## Table of mean nearest-neighbour distance and density for crystals that contain phosphorus

Please find below the mean nearest-neighbour distance and density of 14 crystals that contain phosphorus, which I calculated with PBE in VASP. Unlike the other columns, the mean atomic mass is taken from the formula rather than from the calculations.

| crystal | structure | mean nearest-neighbour distance (Å) | density (g/cm³) | mean atomic mass (u) |
|---|---|---|---|---|
| RbBiP2Se6 | P2_1 | 2.4041 | 4.504 | 83.02 |
| TaNb2P3 | Fdd2 | 2.5379 | 7.982 | 76.61 |
| Be6BiAsP2 | Fmm2 | 2.2642 | 4.389 | 39.99 |
| CaMgHf2P4 | P4/mmm | 2.6723 | 5.849 | 68.16 |
| Mg2SnP2 | P-4m2 | 2.6977 | 3.554 | 45.85 |
| AlP | P6_3/mmc | 2.3564 | 2.421 | 28.98 |
| AuPTeI | Pmc2_1 | 2.6522 | 6.733 | 120.61 |
| AgPTe3 | C2/m | 2.6261 | 5.839 | 104.33 |
| Ba3Hf3Al2P2 | P-4m2 | 2.8345 | 5.036 | 106.34 |
| K4Si7Sn5P12 | Pm | 2.4881 | 3.024 | 47.08 |
| AlIn5As4P2 | Pm | 2.5737 | 4.859 | 80.23 |
| AlGaAsP | R3m | 2.4186 | 3.786 | 50.65 |
| GaB4PN4 | R3m | 1.6370 | 4.045 | 20.00 |
| TiP2S6 | Fdd2 | 2.0775 | 2.005 | 33.58 |

At 2.8345 Å, the mean nearest-neighbour distance of Ba3Hf3Al2P2 is the largest in the table. That of GaB4PN4, at 1.6370 Å, is the smallest. There is a general tendency for the mean nearest-neighbour distance to be larger where the mean atomic mass is higher. This does not hold for RbBiP2Se6 and Mg2SnP2. The mean atomic mass of RbBiP2Se6 is higher, at 83.02 u against 45.85 u, but its mean nearest-neighbour distance is smaller, at 2.4041 Å against 2.6977 Å.